The table lists the elastic constant C12 and density of 9 crystals of space group R-3m, calculated with PBEsol in GPAW. The mean atomic mass follows directly from the formula and was not calculated.

```
crystal  mean atomic mass (u)  C12 (GPa)  density (g/cm³)
SiSn                       73       37.4            4.546
Cs4HgP2                   113       10.1            4.362
BaTiF6                     37       43.0            4.380
InAgO2                     64       73.9            7.241
MgPbN2                     65       84.1            8.757
MgSnN2                     43       94.0            6.349
Sr2AsBr                    83       18.9            4.263
MgGeN2                     31      113.6            5.476
BaGeF6                     40       41.4            4.860
```

The elastic constant C12 tends to be higher where the density is higher. This does not hold for InAgO2 and MgGeN2. The density of InAgO2, 7.241 g/cm³, exceeds the 5.476 g/cm³ of MgGeN2, but the elastic constant C12 of InAgO2 is lower: 73.9 GPa against 113.6 GPa. The elastic constant C12 falls step by step along MgGeN2 113.6 GPa, MgSnN2 94.0 GPa, MgPbN2 84.1 GPa, where one element is replaced by the next in its group. The elastic constant C12 is highest for MgGeN2 (113.6 GPa) and lowest for Cs4HgP2 (10.1 GPa).